**Films with (111) faces that contain platinum: work function, density of states near the Fermi level and surface energy**

The table lists work function, density of states near the Fermi level and surface energy for 10 films with (111) faces that contain platinum, calculated with PBE in VASP.

| crystal | crystal structure | film | work function (eV) | DOS within 0.2 eV of the Fermi level (states/eV per atom) | surface energy (J/m²) |
|---|---|---|---|---|---|
| Pt(111) | fcc | 4.6 Å | 5.6 | 2.3 | 1.526 |
| PdPt3(111) | Cu3Au type | 4.6 Å | 5.5 | 2.2 | 1.498 |
| NiPt3(111) | Cu3Au type | 9.0 Å | 5.5 | 1.7 | 1.542 |
| Ni3Pt(111) | Cu3Au type | 8.4 Å | 5.2 | 1.7 | 1.743 |
| VPt3(111) | Cu3Au type | 11.3 Å | 5.2 | 1.1 | 1.674 |
| MnPt3(111) | Cu3Au type | 6.8 Å | 5.2 | 1.1 | 1.659 |
| ScPt3(111) | Cu3Au type | 9.2 Å | 4.9 | 1.0 | 1.766 |
| PtSn2(111) | fluorite | 3.8 Å | 4.1 | 0.8 | 0.577 |
| In2Pt(111) | antifluorite | 18.7 Å | 4.0 | 0.5 | 0.702 |
| Cu3Pt(111) | Cu3Au type | 10.8 Å | 5.0 | 0.4 | 1.356 |

The highest density of states near the Fermi level in the table belongs to Pt(111) (2.3 states/eV per atom), the lowest to Cu3Pt(111) (0.4 states/eV per atom). On the whole, work function and density of states near the Fermi level rise together in this table: where the work function is larger, the density of states near the Fermi level is mostly higher too. The tendency does not hold for Cu3Pt(111) and PtSn2(111). Although the work function of Cu3Pt(111) is larger (5.0 eV compared with 4.1 eV), its density of states near the Fermi level of 0.4 states/eV per atom is lower than the 0.8 states/eV per atom of PtSn2(111).